Here are 19 crystals that contain zinc. We calculated their effective electron mass, formation energy and mean nearest-neighbour distance with PBEsol, using VASP 6.6.1.

| crystal | electron mass (mₑ) | formation energy (eV/atom) | mean nearest-neighbour distance (Å) |
|---|---|---|---|
| ZnCd3HgTe5 (P1) | 0.036 | -0.328 | 2.74 |
| Zn3Cd3Te5Se (Cm) | 0.059 | -0.387 | 2.63 |
| Zn2CdHg2PbS6 (P1) | 0.570 | -0.404 | 2.44 |
| ZnCd3Te3Se (Amm2) | 0.058 | -0.423 | 2.64 |
| Zn4Be2Te3Se3 (Cm) | 0.152 | -0.493 | 2.39 |
| Zn3HgSe4 (Cm) | 0.052 | -0.526 | 2.47 |
| Zn4Be2Te2Se3S (Cm) | 0.167 | -0.546 | 2.34 |
| ZnCdSe2 (P6_3mc) | 0.068 | -0.585 | 2.49 |
| Mg5Zn3Cd2Te10 (Pm) | 0.119 | -0.589 | 2.71 |
| Zn7Se6S (Imm2) | 0.102 | -0.683 | 2.41 |
| Zn3CdSe2S2 (Pm) | 0.117 | -0.683 | 2.37 |
| ZnSnBr6 (R-3) | 0.273 | -0.783 | 2.61 |
| Mg2Zn3Se4S (R3m) | 0.127 | -0.911 | 2.43 |
| MgZn2S3 (I-4m2) | 0.194 | -1.003 | 2.35 |
| Mg2Zn2CdO5 (Cm) | 0.211 | -1.865 | 1.99 |
| Mg4Zn3O7 (C2/m) | 0.272 | -2.212 | 2.11 |
| ZnSiO3 (Amm2) | 0.412 | -2.240 | 1.71 |
| Mg2ZnO3 (P3m1) | 0.288 | -2.301 | 1.97 |
| Mg3ZnSi2O8 (Pmc2_1) | 0.388 | -2.708 | 1.76 |

Now compare the formation energy with the mean nearest-neighbour distance. A higher formation energy mostly comes with a larger mean nearest-neighbour distance. But look at Zn2CdHg2PbS6 and Mg5Zn3Cd2Te10. Zn2CdHg2PbS6 has the higher formation energy, -0.404 eV/atom against -0.589 eV/atom. Yet its mean nearest-neighbour distance is smaller: 2.44 Å against 2.71 Å. Put Zn4Be2Te3Se3 and ZnSnBr6 side by side as well. Formation energy: -0.493 eV/atom for Zn4Be2Te3Se3, -0.783 eV/atom for ZnSnBr6. So Zn4Be2Te3Se3 is the one with the higher formation energy. Mean nearest-neighbour distance: 2.39 Å for Zn4Be2Te3Se3, 2.61 Å for ZnSnBr6. Here the mean nearest-neighbour distance of Zn4Be2Te3Se3 is the smaller one.